# Gap between filled and empty levels and maximum atomic spin moment of point defects in crystals that contain oxygen

The table lists gap between filled and empty levels and maximum atomic spin moment for 6 point defects in crystals that contain oxygen, all calculated with PBE0+D3(BJ) in the unnamed plane-wave code. Structures were relaxed beforehand with PBEsol.

<table>
<tr><th>crystal</th><th>crystal structure</th><th>defect</th><th>gap between filled and empty levels (eV)</th><th>max. spin moment of an atom (μB)</th></tr>
<tr><td>SnSiO4</td><td>Cmmm</td><td>Bi-doped, cell of 48 atoms</td><td>1.406</td><td>0.15</td></tr>
<tr><td>TiO2</td><td>Imma</td><td>V-doped, +3% biaxial strain in the (100) plane, cell of 30 atoms</td><td>3.366</td><td>0.78</td></tr>
<tr><td>BaZrO3</td><td>P6_3/mmc</td><td>N-doped, cell of 30 atoms</td><td>1.984</td><td>0.67</td></tr>
<tr><td>CaTiO3</td><td>cubic perovskite</td><td>Ti-on-Ca antisite, cell of 40 atoms</td><td>2.099</td><td>1.68</td></tr>
<tr><td>GaInO3</td><td>R3c</td><td>25% Zn</td><td>0.000</td><td>0.20</td></tr>
<tr><td>MgZnGe2O6</td><td>R3</td><td>Ag-doped, cell of 40 atoms</td><td>0.000</td><td>0.45</td></tr>
</table>

There is a general tendency here for a larger maximum atomic spin moment to go with a larger gap between filled and empty levels. Against the trend, Ag-doped MgZnGe2O6 has a gap between filled and empty levels of 0.000 eV, smaller than the 1.406 eV of Bi-doped SnSiO4, even though its maximum atomic spin moment of 0.45 μB is larger than the 0.15 μB of Bi-doped SnSiO4. The Ti-on-Ca antisite in CaTiO3 has the largest maximum atomic spin moment, at 1.68 μB. Bi-doped SnSiO4 has the smallest, at 0.15 μB.